### Computed Debye temperature and elastic constant C12 of crystals that contain magnesium

Below are the Debye temperature and elastic constant C12 of 7 crystals that contain magnesium. All values come from PET-OMat-S+D3(BJ) calculations run in UPET.

| crystal | elastic Debye temperature (K) | C12 (GPa) |
|---|---|---|
| Mg3ZnO4 (R-3m) | 754.07 | 93 |
| CaMg2S3 (P-3m1) | 531.51 | 44 |
| Y2MgS4 (spinel) | 313.62 | 56 |
| Mg4Te2SeS (P-42m) | 217.59 | 42 |
| CsMgSb (P4/nmm) | 168.41 | 9 |
| MgZnCd2Te4 (P3m1) | 164.70 | 34 |
| MgSn2I6 (P-31m) | 141.21 | 19 |

The Debye temperature is highest for Mg3ZnO4 (754.07 K) and lowest for MgSn2I6 (141.21 K). The elastic constant C12 and the Debye temperature mostly move together here. A crystal with a higher elastic constant C12 usually also has a higher Debye temperature. For Y2MgS4 against CaMg2S3 it works the other way: the higher elastic constant C12 belongs to Y2MgS4 (56 GPa against 44 GPa), but the Debye temperature of Y2MgS4 is lower (313.62 K against 531.51 K).